**Crystals that contain germanium and their calculated effective electron mass and mean nearest-neighbour distance**

The table below lists the effective electron mass and mean nearest-neighbour distance of 9 crystals that contain germanium, which we calculate with PBEsol in VASP.

```
crystal         structure  electron mass (mₑ)  mean nearest-neighbour distance (Å)
Mg2GeO4             I-42d               0.351                               1.8249
ZrSi4GeSn2O16        Fmmm               0.327                               1.8575
HfSi2Ge3Sn2O16       Pmm2               0.281                               1.8582
ZnCdGePbO6             R3               0.138                               1.9886
Zr3GeO8              P2/m               0.572                               2.0048
MgGeO2               P3m1               0.835                               2.0096
Mg3BeGe4P8             C2               0.289                               2.3232
Si7Ge3                R3m               0.265                               2.3688
Ti4Ni3PtGe4         P-43m               0.770                               2.4449
```

Across the table, the effective electron mass gives no clear indication of the mean nearest-neighbour distance. The mean nearest-neighbour distance is largest for Ti4Ni3PtGe4, at 2.4449 Å, and smallest for Mg2GeO4, at 1.8249 Å.